For 8 crystals of space group I-42m that contain germanium, we report the lattice parameter c, mean nearest-neighbour distance and band gap as obtained from calculations with LDA, run in VASP 6.6.1.

\begin{tabular}{lrrr}
\hline
crystal & c (Å) & mean nearest-neighbour distance (Å) & band gap (eV) \\
\hline
NbGa4Fe2WGe4 & 11.8923 & 2.5049 & 0.000 \\
ZnCu2GeTe4 & 11.7604 & 2.5340 & 0.000 \\
Ga4Fe2WMoGe4 & 11.5665 & 2.4917 & 0.000 \\
CrGa4Fe2WGe4 & 11.3959 & 2.4795 & 0.000 \\
Si7Ge & 10.8701 & 2.3473 & 0.362 \\
Zn2GeSe4 & 10.4813 & 2.3851 & 1.310 \\
Zn2GeS4 & 9.9070 & 2.2424 & 2.317 \\
SrLi2GeS4 & 7.5689 & 2.3613 & 1.876 \\
\hline
\end{tabular}

As a rule, though not without exceptions, the crystals whose mean nearest-neighbour distance is larger are those whose band gap is smaller. One departure from this trend is Zn2GeSe4: its mean nearest-neighbour distance of 2.3851 Å is larger than that of Si7Ge (2.3473 Å), yet its band gap, 1.310 eV, is larger than the 0.362 eV of Si7Ge. The mean nearest-neighbour distance is largest for ZnCu2GeTe4, with 2.5340 Å, and smallest for Zn2GeS4, with 2.2424 Å.